## Computed volume per atom, Debye temperature and Young's modulus for crystals of space group R-3m

The entries in the table are the volume per atom, Debye temperature and Young's modulus of 16 crystals of space group R-3m, computed with PET-MAD-S 1.6 in UPET.

| crystal | volume per atom (Å³) | elastic Debye temperature (K) | Young's modulus (GPa) |
|---|---|---|---|
| SrLa | 42.47 | 128.8 | 20.80 |
| CsRbCl2 | 39.30 | 157.8 | 20.44 |
| KLaTe2 | 39.04 | 180.0 | 39.01 |
| CdSn2As2 | 24.77 | 173.6 | 41.53 |
| GaAs | 23.00 | 310.9 | 93.43 |
| CsLuF4 | 17.69 | 268.1 | 69.03 |
| BaCdF4 | 16.22 | 203.2 | 36.09 |
| SrCdF4 | 14.49 | 332.1 | 83.15 |
| Ta2AlC | 14.32 | 403.8 | 253.14 |
| GaIn4N5 | 11.95 | 478.2 | 233.96 |
| YSc4N5 | 11.91 | 819.2 | 360.12 |
| ZnCu6 | 11.77 | 345.5 | 132.55 |
| Hf2Ta3C5 | 11.61 | 490.4 | 384.98 |
| AlGa4N5 | 9.14 | 760.3 | 392.54 |
| ZrHfH4 | 9.00 | 280.2 | 70.13 |
| Ta2VB6 | 8.70 | 740.6 | 504.52 |

As a rule, though not always, a crystal with a higher Young's modulus also has a higher Debye temperature. The trend does not hold for CdSn2As2 and BaCdF4. With 41.53 GPa, CdSn2As2 has the higher Young's modulus (against 36.09 GPa for BaCdF4), but its Debye temperature is lower: 173.6 K against 203.2 K.